**Films with (010) faces and their computed minimum direct gap, electron affinity and ionisation energy**

These are my LAK results from VASP for 17 films with (010) faces, listing the minimum direct gap, electron affinity and ionisation energy of each. The structures were relaxed beforehand with PBE, not with the method used for these values.

```
crystal	crystal structure	film	minimum direct gap (eV)	electron affinity (eV)	ionisation energy (eV)
SiGeO4(010)	Cmmm	9.3 Å	2.55	5.407	7.921
Sn2SO3(010)	–	12 Å, S at the surface	1.01	5.639	6.043
CaMgF4(010)	Cmmm	14.3 Å	6.31	2.547	8.789
Al2GaAs2P(010)	Imm2	12.0 Å	2.26	3.922	5.645
SnS(010)	Pnma	8.0 Å	1.49	3.811	5.216
Si2GeN4(010)	P2_1/m	7.5 Å	1.33	4.734	6.066
AlGaInP3(010)	Cm	8.0 Å	2.15	3.899	5.872
Al3Ga3Bi2SbAs3(010)	Cm	19.2 Å	0.75	3.738	4.344
Al2InP3(010)	–	12 Å, P at the surface	2.23	4.232	5.952
Al3As2P(010)	Imm2	6.0 Å	0.89	4.945	5.817
AlBN2(010)	Cm	8.2 Å	2.45	2.583	4.963
Ge3TeSeS(010)	Cm	8.0 Å	1.32	3.921	5.103
K2TaAgS4(010)	Fddd	6.8 Å	2.84	2.420	5.235
LuSc2N3(010)	Immm	9.2 Å	0.64	2.982	3.626
TaTlS3(010)	Pnma	7.1 Å	2.49	3.854	6.343
TiO2(010)	Pnma	9.4 Å	3.58	4.261	7.726
HfTiO4(010)	P2_1/m	7.3 Å	4.06	3.778	7.795
```

I see a tendency for a larger minimum direct gap to come with a higher ionisation energy, with a few entries that don't follow it. It doesn't hold for every pair. For AlBN2(010) I get a minimum direct gap of 2.45 eV and an ionisation energy of 4.963 eV, for Sn2SO3(010) a minimum direct gap of 1.01 eV and an ionisation energy of 6.043 eV, so AlBN2(010) has the larger minimum direct gap but its ionisation energy is lower. I also see this with K2TaAgS4(010) compared to Si2GeN4(010). The minimum direct gap of K2TaAgS4(010) is larger, 2.84 eV against 1.33 eV, while its ionisation energy is lower, 5.235 eV against 6.066 eV. I get the largest minimum direct gap for CaMgF4(010), 6.31 eV, and the smallest minimum direct gap for LuSc2N3(010), 0.64 eV.